## Crystals that contain aluminium: product of resistivity and mean free path, basal-plane Drude plasma energy and formation energy from calculation

Using GPAW, the product of resistivity and mean free path, basal-plane Drude plasma energy and formation energy of the 12 crystals that contain aluminium collected in this table were computed with PBE. The mean atomic mass is not a calculated result but follows directly from the chemical formula.

```
crystal   structure  resistivity × mean free path (×10⁻¹⁶ Ω m²)  basal-plane Drude plasma energy (eV)  mean atomic mass (u)  formation energy (eV/atom)
Al2Cu        I4/mcm                                        7.47                                 8.669                    39                     -0.1618
Ti2AlAg      P4/mmm                                        8.97                                 4.600                    58                     -0.1943
Al2Cu     CdI2 type                                       10.18                                 8.392                    39                     -0.1049
Al2NiAg       P-6m2                                       10.32                                 5.625                    55                     -0.2653
TiNbAl2      P4/mmm                                       10.56                                 4.867                    49                     -0.3529
Ti2AlRu      P4/mmm                                       11.00                                 3.809                    56                     -0.4881
TiAl2W       I4/mmm                                       12.50                                 3.903                    71                     -0.2229
TiAl2Ag       P-6m2                                       16.78                                 4.295                    52                     -0.2207
SrAl2Ga2      P-3m1                                       17.03                                 5.061                    56                     -0.1731
Al3RhIr2      P-3m1                                       19.58                                 4.565                    95                     -0.9546
AlCuPt2      P4/mmm                                       21.73                                 3.553                   120                     -0.6838
SrAl2Si2      P-3m1                                       86.24                                 1.885                    40                     -0.2996
```

Moving to entries with a larger product of resistivity and mean free path, one usually finds that the basal-plane Drude plasma energy is lower. One deviation concerns SrAl2Ga2 and Ti2AlRu, where the product of resistivity and mean free path is larger for SrAl2Ga2 (17.03 ×10⁻¹⁶ Ω m², compared with 11.00 ×10⁻¹⁶ Ω m² for Ti2AlRu) but the basal-plane Drude plasma energy of SrAl2Ga2 (5.061 eV) is higher than that of Ti2AlRu (3.809 eV). Despite nearly equal product of resistivity and mean free path (10.18 ×10⁻¹⁶ Ω m² for Al2Cu (CdI2 type), 10.32 ×10⁻¹⁶ Ω m² for Al2NiAg), these two crystals differ clearly in basal-plane Drude plasma energy (8.392 eV and 5.625 eV). Among these crystals, Al2Cu (I4/mcm) has the highest basal-plane Drude plasma energy, 8.669 eV, and SrAl2Si2 the lowest basal-plane Drude plasma energy, 1.885 eV. A mean basal-plane Drude plasma energy of 6.871 eV is found for the 3 entries that contain copper, while the remaining entries give 4.290 eV.